**The mean nearest-neighbour distance and density of crystals of space group Cm that contain arsenic**

This table holds calculated values, not measured ones: the mean nearest-neighbour distance and density of 14 crystals of space group Cm that contain arsenic, obtained with PBEsol in VASP 6.6.1. I did not calculate the mean atomic mass. It comes directly from the chemical formula.

```json
[
  {"crystal": "AlGa5As2N4", "mean nearest-neighbour distance (Å)": 2.0309, "density (g/cm³)": 5.6, "mean atomic mass (u)": 48.46},
  {"crystal": "AlIn2TlSbAs3", "mean nearest-neighbour distance (Å)": 2.5887, "density (g/cm³)": 5.8, "mean atomic mass (u)": 100.94},
  {"crystal": "Al5Ga3As5N3", "mean nearest-neighbour distance (Å)": 2.1450, "density (g/cm³)": 4.3, "mean atomic mass (u)": 47.54},
  {"crystal": "ScAl2B5As8", "mean nearest-neighbour distance (Å)": 2.1742, "density (g/cm³)": 4.6, "mean atomic mass (u)": 47.02},
  {"crystal": "Al3In3AsP5", "mean nearest-neighbour distance (Å)": 2.4128, "density (g/cm³)": 3.9, "mean atomic mass (u)": 54.60},
  {"crystal": "AlGa7As5N3", "mean nearest-neighbour distance (Å)": 2.1277, "density (g/cm³)": 5.4, "mean atomic mass (u)": 58.23},
  {"crystal": "Ga4SbAs2P", "mean nearest-neighbour distance (Å)": 2.4239, "density (g/cm³)": 5.2, "mean atomic mass (u)": 72.68},
  {"crystal": "AlGa4Sb4As", "mean nearest-neighbour distance (Å)": 2.5753, "density (g/cm³)": 5.2, "mean atomic mass (u)": 86.78},
  {"crystal": "Ga3InSbAs3", "mean nearest-neighbour distance (Å)": 2.4979, "density (g/cm³)": 5.5, "mean atomic mass (u)": 83.81},
  {"crystal": "GaIn5As3N3", "mean nearest-neighbour distance (Å)": 2.2622, "density (g/cm³)": 6.2, "mean atomic mass (u)": 75.88},
  {"crystal": "Ga4Sb3As", "mean nearest-neighbour distance (Å)": 2.5508, "density (g/cm³)": 5.5, "mean atomic mass (u)": 89.89},
  {"crystal": "Ga3In2Sb4As", "mean nearest-neighbour distance (Å)": 2.6095, "density (g/cm³)": 5.6, "mean atomic mass (u)": 100.08},
  {"crystal": "Ga5InSb4As2", "mean nearest-neighbour distance (Å)": 2.5549, "density (g/cm³)": 5.5, "mean atomic mass (u)": 91.69},
  {"crystal": "Al2Ga3As3P2", "mean nearest-neighbour distance (Å)": 2.4004, "density (g/cm³)": 4.2, "mean atomic mass (u)": 54.98}
]
```

As a tendency, the mean nearest-neighbour distance and the mean atomic mass rise together in this table. Compare ScAl2B5As8 with AlGa5As2N4. Although ScAl2B5As8 has the larger mean nearest-neighbour distance, 2.1742 Å against 2.0309 Å, its mean atomic mass of 47.02 u is lower than that of AlGa5As2N4, 48.46 u. A further exception is Al3In3AsP5. Its mean nearest-neighbour distance is larger than that of AlGa7As5N3 (2.4128 Å against 2.1277 Å), yet its mean atomic mass is lower (54.60 u against 58.23 u).